## Table of work function, maximum atomic spin moment, mean nearest-neighbour distance and density of states near the Fermi level for films with (001) faces that contain sulfur

For 12 films with (001) faces that contain sulfur, we calculated the work function, maximum atomic spin moment, mean nearest-neighbour distance and density of states near the Fermi level with PBEsol in VASP, and the results are gathered in the table below.

```
crystal        crystal structure                     film  work function (eV)  max. spin moment of an atom (μB)  mean nearest-neighbour distance (Å)  DOS within 0.2 eV of the Fermi level (states/eV per atom)
MnS2(001)                   Pa-3                   10.9 Å                4.94                             2.762                                2.224                                                       0.77
Ni3S2O(001)                    –   14 Å, O at the surface                5.50                             1.127                                2.089                                                       0.70
GdYS2(001)                     –  11 Å, Gd at the surface                2.32                             6.699                                2.696                                                       0.92
Mn3Fe2S5(001)                  –  12 Å, Fe at the surface                4.55                             3.695                                2.360                                                       0.93
MgMnS2(001)                    –  10 Å, Mn at the surface                4.20                             4.278                                2.499                                                       0.11
CoS2(001)                   Pa-3                   10.8 Å                4.82                             0.261                                2.173                                                       0.50
Ce2TeS(001)                    –   12 Å, S at the surface                2.41                             1.166                                2.924                                                       3.86
GaMo4S8(001)               F-43m                    4.8 Å                4.79                             0.091                                2.300                                                       0.37
Mn3Ni2S5(001)                  –  12 Å, Ni at the surface                5.21                             3.830                                2.274                                                       0.60
Mn3Cd2S5(001)                  –  12 Å, Cd at the surface                3.13                             3.894                                2.458                                                       0.44
MnS(001)               rock salt                    7.4 Å                4.36                             4.099                                2.473                                                       0.43
Cr5S4O6(001)                   –    7 Å, S at the surface                5.35                             2.619                                1.876                                                       0.34
```

In this table, the mean nearest-neighbour distance and the density of states near the Fermi level show no clear relation to each other. The density of states near the Fermi level ranges from 0.11 states/eV per atom for MgMnS2(001) up to 3.86 states/eV per atom for Ce2TeS(001).